For 10 crystals that contain aluminium, the Poisson's ratio, longitudinal speed of sound, Young's modulus and formation energy were calculated with PET-OMAD-S using UPET, and the results are collected below.

```
crystal      structure  Poisson's ratio  longitudinal speed of sound (km/s)  Young's modulus (GPa)  formation energy (eV/atom)
LiAl3Ag2Te6       P31m             0.37                               3.405                  36.58                     -0.3321
AlGa2Sb2As        P3m1             0.27                               4.270                  73.67                     -0.1791
Ta3AlC           Pm-3m             0.37                               4.766                 158.68                     -0.2853
SrAlGeH           P3m1             0.20                               4.908                  90.26                     -0.5447
AlInP2             R3m             0.30                               5.656                  88.28                     -0.3625
HfAlC2          P4/mmm             0.28                               6.505                 280.05                     -0.1072
ScAl2InN4         P3m1             0.32                               7.471                 171.24                     -1.0971
Al4GaIn2N7        Imm2             0.29                               7.529                 219.06                     -0.8828
Y2Sc2AlN5          R3m             0.23                               8.295                 304.06                     -1.7465
AlB5N6            P3m1             0.20                              13.539                 566.31                     -1.1647
```

Of all the crystals listed, AlB5N6 comes out with the highest Young's modulus (566.31 GPa), while LiAl3Ag2Te6 has the lowest (36.58 GPa). A higher Young's modulus tends to come with a higher longitudinal speed of sound in this table. Ta3AlC and AlInP2 go against this: Ta3AlC has a Young's modulus of 158.68 GPa and AlInP2 one of 88.28 GPa, but the longitudinal speed of sound is 4.766 km/s for Ta3AlC and 5.656 km/s for AlInP2, so that of Ta3AlC is lower.